The following table contains calculated effective electron mass, band gap and effective hole mass for 9 crystals that contain nitrogen. All calculations used PBEsol and were run in SIESTA 5.4.2. All calculations used structures that had been relaxed beforehand with PBE.

```
crystal            electron mass (mₑ)  band gap (eV)  hole mass (mₑ)
Zr3Si3N8 (R3)                    0.93           2.33            1.89
Sc4GaN5 (R-3m)                   0.30           0.31            0.64
Y2Al5BN8 (P3m1)                  0.34           1.59            0.87
ZrHfSi2Ge2N8 (Pm)                0.39           1.91            1.50
YAl3Ga2N6 (P3m1)                 0.23           2.10            0.98
Al5GaN6 (R3)                     0.30           3.66            0.63
Al3In2As3N8 (Pm)                 0.43           0.68            1.03
Hf3Si3N8 (R3)                    0.94           2.61            1.77
YAlInN3 (Imm2)                   0.15           1.13            0.40
```

In most cases, a crystal whose effective hole mass is larger also has an effective electron mass that is larger. YAl3Ga2N6 and Sc4GaN5 provide a counterexample. The effective hole mass of YAl3Ga2N6 is larger (0.98 mₑ against 0.64 mₑ), but the effective electron mass of YAl3Ga2N6 is smaller (0.23 mₑ against 0.30 mₑ). The effective hole mass ranges from 0.40 mₑ for YAlInN3 to 1.89 mₑ for Zr3Si3N8. Of the crystals listed, 3 contain silicon. Their effective hole mass averages 1.72 mₑ, whereas the remaining crystals average 0.76 mₑ.